**Calculated values: maximum zone-centre phonon frequency without LO shift and minimum optical phonon frequency of crystals that contain silicon**

For 15 crystals that contain silicon, the maximum zone-centre phonon frequency without LO shift and minimum optical phonon frequency given below were calculated with PET-OMAD-S using UPET 0.3.1. The mean atomic mass is not a calculated result but follows directly from the chemical formula.

<table>
<tr><th>crystal</th><th>structure</th><th>mean atomic mass (u)</th><th>max. phonon at Γ, no LO shift (cm⁻¹)</th><th>min. optical phonon at Γ (cm⁻¹)</th></tr>
<tr><td>Pt3Si2</td><td>P-3m1</td><td>128.28</td><td>338.7</td><td>57.6</td></tr>
<tr><td>Hf4Si3Ge</td><td>P2/m</td><td>108.86</td><td>355.8</td><td>−71.2</td></tr>
<tr><td>SiSn</td><td>Imm2</td><td>73.40</td><td>411.8</td><td>62.2</td></tr>
<tr><td>Zr4SiC</td><td>Imma</td><td>67.50</td><td>546.4</td><td>81.6</td></tr>
<tr><td>SiGe3</td><td>C2/m</td><td>61.49</td><td>446.5</td><td>82.1</td></tr>
<tr><td>Zr2TiNbSi4</td><td>Pmmm</td><td>54.45</td><td>366.5</td><td>−60.2</td></tr>
<tr><td>WSiS5</td><td>I4mm</td><td>53.18</td><td>500.3</td><td>−137.3</td></tr>
<tr><td>Sc3GaSi</td><td>Pm-3m</td><td>46.54</td><td>486.7</td><td>19.5</td></tr>
<tr><td>Si7Sn</td><td>Pmm2</td><td>39.41</td><td>490.6</td><td>70.4</td></tr>
<tr><td>Si3Ge</td><td>Fmm2</td><td>39.22</td><td>485.4</td><td>115.4</td></tr>
<tr><td>MoSiC2</td><td>P6_3mc</td><td>37.01</td><td>782.0</td><td>64.8</td></tr>
<tr><td>ZrSiGeN4</td><td>I2_12_12_1</td><td>35.42</td><td>842.8</td><td>94.5</td></tr>
<tr><td>Si7Ge</td><td>Cmm2</td><td>33.65</td><td>504.7</td><td>92.5</td></tr>
<tr><td>Si3SnC4</td><td>Cm</td><td>31.38</td><td>1139.2</td><td>106.1</td></tr>
<tr><td>TiSiO4</td><td>P-6m2</td><td>23.32</td><td>1184.7</td><td>10.7</td></tr>
</table>

Of all entries, the highest maximum zone-centre phonon frequency without LO shift belongs to TiSiO4 (1184.7 cm⁻¹) and the lowest maximum zone-centre phonon frequency without LO shift to Pt3Si2 (338.7 cm⁻¹). A higher maximum zone-centre phonon frequency without LO shift tends to go with a lower mean atomic mass, although not in every case. Take Zr4SiC and Si3Ge. The maximum zone-centre phonon frequency without LO shift of Zr4SiC is higher, 546.4 cm⁻¹ against 485.4 cm⁻¹, but its mean atomic mass, 67.50 u, is higher than that of Si3Ge, 39.22 u. The mean maximum zone-centre phonon frequency without LO shift is 822.5 cm⁻¹ for the 3 crystals that contain carbon and 534.5 cm⁻¹ for all other crystals in the table. In the table, negative phonon frequencies denote imaginary frequencies, which indicate that the structure is not stable in this form.